Each of the 12 films that contain cadmium in this table comes with its electron affinity, band gap and ionisation energy, as calculated with HSE06 in VASP. The structures themselves were not relaxed in these calculations. That step had been done earlier with PBE.

| crystal | crystal structure | film | electron affinity (eV) | band gap (eV) | ionisation energy (eV) |
|---|---|---|---|---|---|
| BaCd2As2(10-11) | P-3m1 | 10.6 Å | 2.82 | 1.255 | 4.07 |
| KCdCl3(010) | Pnma | 6.1 Å | 3.20 | 4.934 | 8.14 |
| ZnCdTe2(11-20) | P3m1 | 6.7 Å | 3.30 | 2.688 | 5.99 |
| CdS(10-10) | P6_3mc | 3.6 Å | 3.49 | 2.883 | 6.37 |
| MnCdS2(11-20) | R3m | 8.2 Å | 3.64 | 2.223 | 5.86 |
| Mg2ZnCdO4(11-20) | R3m | 6.2 Å | 3.73 | 2.500 | 6.23 |
| CdTe(110) | zinc blende | 11.7 Å | 3.76 | 2.010 | 5.77 |
| Cd2SeS(11-20) | R3m | 6.4 Å | 3.85 | 2.514 | 6.36 |
| CdHgS2(11-20) | R3m | 4.2 Å | 3.86 | 2.525 | 6.38 |
| Cd2TeSe(11-20) | P3m1 | 9.1 Å | 3.89 | 2.233 | 6.12 |
| CdPbTe2(10-10) | R-3m | 7.8 Å | 3.94 | 1.405 | 5.34 |
| CdZnS2(10-10) | P6_3mc | 10.4 Å | 4.04 | 2.212 | 6.26 |

No crystal in the table exceeds the band gap of KCdCl3(010), at 4.934 eV, and none falls below that of BaCd2As2(10-11), at 1.255 eV. There is a clear tendency here for a higher ionisation energy to come with a larger band gap. The trend does not hold for CdZnS2(10-10) and ZnCdTe2(11-20). With 6.26 eV against 5.99 eV, CdZnS2(10-10) is the one whose ionisation energy is higher, but its band gap is smaller (2.212 eV against 2.688 eV).